Calculated minimum direct gaps of crystals of two elements

Calculations with r2SCAN0 in VASP 6.6.1 give the minimum direct gaps of the 14 crystals of two elements listed in the table below. All crystal structures were first relaxed with a different method, namely PBEsol, and then used in these calculations. The mean atomic mass needs no calculation of this kind, since the formula determines it.

| crystal | structure | minimum direct gap (eV) | mean atomic mass (u) |
|---|---|---|---|
| WS3 | P2_1/c | 2.4 | 70 |
| ZrSe2 | P4_2/nmc | 2.1 | 83 |
| BeF2 | P3_121 | 12.1 | 16 |
| HfO2 | P4_2/mnm | 6.8 | 70 |
| InSe | Pnnm | 2.7 | 97 |
| Mg3Sb2 | P-3m1 | 2.8 | 63 |
| InS | Pnnm | 3.3 | 73 |
| CaF2 | fluorite | 10.9 | 26 |
| WO3 | P2_1/c | 3.8 | 58 |
| CdS | rock salt | 4.1 | 72 |
| MgF2 | P3_121 | 9.9 | 21 |
| CeO2 | fluorite | 4.8 | 57 |
| CdS | P6_3mc | 3.2 | 72 |
| Mg3As2 | P-3m1 | 2.8 | 45 |

Of all the crystals in the table, BeF2 has the largest minimum direct gap, 12.1 eV, and ZrSe2 the smallest, 2.1 eV. A larger minimum direct gap mostly goes together with a lower mean atomic mass in this table, although some crystals depart from this. Compare HfO2 with Mg3As2. The minimum direct gap is 6.8 eV for HfO2 and 2.8 eV for Mg3As2, so that of HfO2 is larger. Even so, the mean atomic mass of HfO2, 70 u, is higher than that of Mg3As2, 45 u. InS and WS3 also do not follow the tendency. With 3.3 eV, the minimum direct gap of InS is larger than the 2.4 eV of WS3, while the mean atomic mass of InS, 73 u, is higher than that of WS3, 70 u. Averaged over the 3 crystals that contain fluorine, the minimum direct gap comes to 11.0 eV, compared with 3.5 eV for the rest.